Below are the Fermi velocity and bulk modulus for 7 crystals that contain silver, calculated with PBEsol as implemented in VASP 6.6.1. The mean atomic mass column comes straight from the chemical formula rather than from the calculations.

| crystal | mean atomic mass (u) | mean Fermi velocity (×10⁵ m/s) | bulk modulus (GPa) |
|---|---|---|---|
| ZnAg (P4/mmm) | 87 | 14.35 | 114.2 |
| CuAgGe2 (P-3m1) | 79 | 9.23 | 93.5 |
| AlAgTe2 (P3m1) | 98 | 2.89 | 57.6 |
| AlAg3 (Cu3Au type) | 88 | 12.06 | 119.4 |
| AgSe (zinc blende) | 93 | 5.25 | 62.7 |
| AgW3 (Immm) | 165 | 4.14 | 264.3 |
| ZrAg (P4/mmm) | 100 | 5.31 | 115.1 |

On the whole, a higher Fermi velocity goes along with a lower mean atomic mass in this set. This does not hold for ZnAg and CuAgGe2: the Fermi velocity of ZnAg is higher (14.35 ×10⁵ m/s compared with 9.23 ×10⁵ m/s), but its mean atomic mass is higher, 87 u against 79 u. Of all the entries, ZnAg shows the highest Fermi velocity (14.35 ×10⁵ m/s) and AlAgTe2 the lowest (2.89 ×10⁵ m/s).